We used VASP with TPSS to calculate the minimum direct gaps of 7 crystals that contain lead, and the table summarizes what came out. We took structures that had already been relaxed with r2SCAN+rVV10. The mean atomic mass needs no calculation, as it follows from the formula alone.

| crystal | structure | minimum direct gap (eV) | mean atomic mass (u) |
|---|---|---|---|
| MgCdPb2O4 | P4mm | 1.7 | 76.9 |
| ZnCdPb2O4 | P4mm | 1.5 | 82.0 |
| TaPb2BiO6 | Pmm2 | 1.6 | 90.0 |
| PbSnS2 | Amm2 | 0.9 | 97.5 |
| SnPbSe2 | Amm2 | 0.6 | 121.0 |
| Pb2SeS | P4/nmm | 0.3 | 131.4 |
| SnPbTe2 | Amm2 | 0.8 | 145.3 |

The mean atomic mass and the minimum direct gap broadly move in opposite directions: a higher mean atomic mass usually comes with a smaller minimum direct gap. A counterexample is TaPb2BiO6, whose mean atomic mass (90.0 u) is higher than that of ZnCdPb2O4 (82.0 u) but whose minimum direct gap (1.6 eV) is larger than the value for ZnCdPb2O4 (1.5 eV).